### Crystals of space group I-4m2, with calculated lattice parameter a, band gap, Debye temperature and elastic constant C11

The following values of lattice parameter a, band gap, Debye temperature and elastic constant C11 were obtained by calculation for 7 crystals of space group I-4m2. All calculations used r2SCAN+rVV10 as implemented in VASP 6.6.1.

```
crystal    a (Å)  band gap (eV)  elastic Debye temperature (K)  C11 (GPa)
ZrGeO4    3.8196          3.579                         493.57        338
In3As2P   4.2595          0.406                         263.41        111
ZrSiO4    3.7165          3.776                         560.67        335
Ga3As2P   3.9476          1.415                         377.03        154
Al3As2P   3.9597          1.738                         444.93        155
ZrHfO4    3.9922          4.613                         356.24        371
Al3SbAs2  4.1260          1.427                         358.94        132
```

Among these crystals the Debye temperature is highest for ZrSiO4 (560.67 K) and lowest for In3As2P (263.41 K). In general, the Debye temperature is lower where the lattice parameter a is larger.

Against the tendency, Al3As2P shows a larger lattice parameter a than Ga3As2P (3.9597 Å against 3.9476 Å) together with a higher Debye temperature (444.93 K against 377.03 K). Of the crystals listed, 3 contain oxygen. Their mean Debye temperature is 470.16 K, while that of the others is 361.08 K. The series Al3As2P 444.93 K, Ga3As2P 377.03 K, In3As2P 263.41 K replaces one element by the next heavier member of its group each time. The Debye temperature decreases at every step.